## Mean nearest-neighbour distance and surface energy across films with (010) faces

Calculated mean nearest-neighbour distance and surface energy for 13 films with (010) faces follow. Method: MACE-MPA-0, program: MACE 0.3.16.

| crystal | crystal structure | film | mean nearest-neighbour distance (Å) | surface energy (J/m²) |
|---|---|---|---|---|
| MgZn2CdO4(010) | Cm | 5.1 Å | 1.96 | 0.924 |
| Zn5TeSe2S2(010) | Imm2 | 8.0 Å | 2.40 | 0.279 |
| ScInN2(010) | C2/m | 4.9 Å | 2.16 | 2.001 |
| TiCoMo(010) | Ima2 | 5.8 Å | 2.43 | 2.515 |
| Zr2HfN3(010) | Pmmn | 6.9 Å | 2.23 | 1.429 |
| PdPtSi2(010) | P2_1/m | 7.1 Å | 2.41 | 1.410 |
| Cs2CuAgO2(010) | C2/m | 8.9 Å | 2.21 | 0.201 |
| PtIr(010) | Pmmn | 7.7 Å | 2.67 | 2.376 |
| Ba2LaTaO6(010) | C2/m | 6.1 Å | 2.15 | 0.971 |
| HfTiN2(010) | Pmmn | 8.8 Å | 2.13 | 1.304 |
| TiAl6W(010) | C2/m | 9.5 Å | 2.63 | 1.818 |
| RhIrO4(010) | Cmmm | 9.5 Å | 1.96 | 0.793 |
| Ta2Mo3(010) | Fmmm | 9.2 Å | 2.73 | 2.622 |

The mean nearest-neighbour distance of Zn5TeSe2S2(010) and TiCoMo(010) is almost equal, 2.40 Å and 2.43 Å. Their surface energy differs clearly: 0.279 J/m² against 2.515 J/m². Crystals with a larger mean nearest-neighbour distance mostly have a higher surface energy as well. Zn5TeSe2S2(010) and HfTiN2(010) go against this tendency. Zn5TeSe2S2(010) has the larger mean nearest-neighbour distance (2.40 Å against 2.13 Å), yet its surface energy is lower: 0.279 J/m² against 1.304 J/m².